Calculations with CHGNet 0.3.0 in the chgnet package gave the density and volume per atom listed here. The table holds 13 crystals that contain oxygen. The mean atomic mass is not a calculated result. It follows from the formula.

| crystal | mean atomic mass (u) | density (g/cm³) | volume per atom (Å³) |
|---|---|---|---|
| La2SeO2 (P-3m1) | 77.8 | 6.1 | 21.17 |
| TaNbO5 (P2/m) | 50.6 | 4.6 | 18.34 |
| Cu2OF2 (I4_1/amd) | 36.2 | 3.6 | 16.63 |
| ZnCdO2 (P-4m2) | 52.4 | 6.0 | 14.60 |
| LaNd3Zr4O14 (R-3m) | 52.8 | 6.1 | 14.39 |
| HfWO4 (Cmmm) | 71.1 | 9.3 | 12.69 |
| MgSnO3 (R-3) | 38.2 | 5.4 | 11.76 |
| Zr3TiO8 (I-42m) | 37.5 | 5.4 | 11.46 |
| AlAgO2 (P6_3/mmc) | 41.7 | 6.1 | 11.41 |
| HfSnO4 (P4/mmm) | 60.2 | 9.0 | 11.12 |
| TiZn4SiO8 (F-43m) | 33.2 | 5.2 | 10.65 |
| ScGaO3 (Pnma) | 32.5 | 5.2 | 10.38 |
| Li8VO6 (R-3) | 13.5 | 2.6 | 8.49 |

Sort the crystals by mean atomic mass. The density then mostly rises along the list. So a higher mean atomic mass tends to go with a higher density. TaNbO5 and Zr3TiO8 are one exception. The mean atomic mass of TaNbO5 is higher (50.6 u against 37.5 u). But its density is lower (4.6 g/cm³ against 5.4 g/cm³). Why is TaNbO5 less dense than Zr3TiO8? Its atoms are heavier, but they take up more room: 18.34 Å³ per atom, against 11.46 Å³. Density is mean atomic mass divided by volume per atom. The larger volume more than makes up for the higher mass.